The table below lists the calculated density and volume per atom of 9 crystals that contain indium, obtained with PET-OMat-S+D3(BJ) in UPET 0.3.1. Keep in mind that the mean atomic mass follows from the formula alone. Whether every one of these crystals can actually be made is not shown by such calculations. Some exist only on paper.

| crystal | structure | density (g/cm³) | mean atomic mass (u) | volume per atom (Å³) |
|---|---|---|---|---|
| Al2InN3 | Cm | 4.87 | 35.1 | 11.987 |
| Al2InP3 | P3m1 | 3.31 | 43.6 | 21.890 |
| Al3In3SbP5 | Cm | 4.04 | 58.5 | 24.067 |
| Al3In2As5 | I-4m2 | 4.57 | 68.5 | 24.897 |
| GaInSbAs | P3m1 | 5.51 | 95.3 | 28.711 |
| AlGaIn2As4 | Fmm2 | 5.09 | 78.3 | 25.524 |
| AlIn3As4 | Cm | 5.16 | 83.9 | 26.991 |
| AlGa9In2N12 | P31m | 6.03 | 43.8 | 12.070 |
| Al2GaInS6 | Cm | 3.60 | 43.1 | 19.868 |

Of all entries, GaInSbAs shows the largest volume per atom (28.711 Å³), while Al2InN3 shows the smallest (11.987 Å³). If the rows are compared pairwise, the one with the higher mean atomic mass usually also has the larger volume per atom.

AlGa9In2N12 runs against this trend. Its mean atomic mass is higher than that of Al2InP3 (43.8 u against 43.6 u), yet its volume per atom is smaller (12.070 Å³ against 21.890 Å³). Averaged over the 4 crystals that contain arsenic, the volume per atom comes to 26.531 Å³, compared with 17.976 Å³ for the rest. For AlGa9In2N12 the mean atomic mass is 43.8 u, for Al2GaInS6 it is 43.1 u, nearly equal. Their volume per atom, however, is 12.070 Å³ and 19.868 Å³ respectively.